Crystals that contain boron and their calculated volume per atom and density

We used SevenNet with SevenNet-l3i5 to calculate the volume per atom and density of 19 crystals that contain boron, and the table summarizes what came out. The column of mean atomic masses is derived from the formulas, not from the calculations.

| crystal | structure | volume per atom (Å³) | density (g/cm³) | mean atomic mass (u) |
|---|---|---|---|---|
| B5SbN6 | P3m1 | 7.37 | 4.9 | 22 |
| FeB | Cmcm | 7.99 | 6.9 | 33 |
| FeB | Pnma | 8.00 | 6.9 | 33 |
| AlBN2 | P-4m2 | 8.19 | 3.3 | 16 |
| Fe2WB3 | Cmcm | 8.98 | 10.1 | 55 |
| Fe2B | I4/mcm | 9.02 | 7.5 | 41 |
| Al2BN3 | P6_3mc | 9.15 | 3.2 | 18 |
| LiSiBO4 | I-4 | 9.75 | 2.7 | 16 |
| CoReB | Pnma | 10.04 | 14.1 | 85 |
| FeCoMo4B4 | P4/m | 10.51 | 8.6 | 54 |
| LuNi2B2C | I4/mmm | 10.56 | 8.5 | 54 |
| SrB6 | Pm-3m | 10.58 | 3.4 | 22 |
| AlGaInBN4 | Pm | 10.81 | 5.3 | 35 |
| MnCoPt2B2 | Cm | 10.98 | 13.3 | 88 |
| AlIn3B2N6 | Cm | 11.39 | 5.8 | 40 |
| ZnPd6BBi | P-6 | 15.27 | 11.2 | 103 |
| B2SbAs | P-4m2 | 15.85 | 5.7 | 55 |
| Ga3BSb4 | R3m | 26.11 | 5.6 | 88 |
| AlInBSb3 | Cm | 27.42 | 5.2 | 86 |

AlInBSb3 stands out with the largest volume per atom, 27.42 Å³, whereas the smallest value, 7.37 Å³, is found for B5SbN6. The mean atomic mass and the volume per atom broadly rise together: a higher mean atomic mass usually comes with a larger volume per atom.

Fe2WB3 and SrB6 run against this tendency. Although the mean atomic mass of Fe2WB3 is higher, 55 u as against 22 u, its volume per atom (8.98 Å³) is smaller than that of SrB6 (10.58 Å³). The comparison of CoReB and AlIn3B2N6 does not fit the tendency either, since CoReB has the higher mean atomic mass, 85 u against 40 u, while its volume per atom is smaller, 10.04 Å³ against 11.39 Å³ for AlIn3B2N6. CoReB and AlInBSb3 have nearly the same mean atomic mass (85 u and 86 u), yet their volume per atom differs clearly, 10.04 Å³ against 27.42 Å³.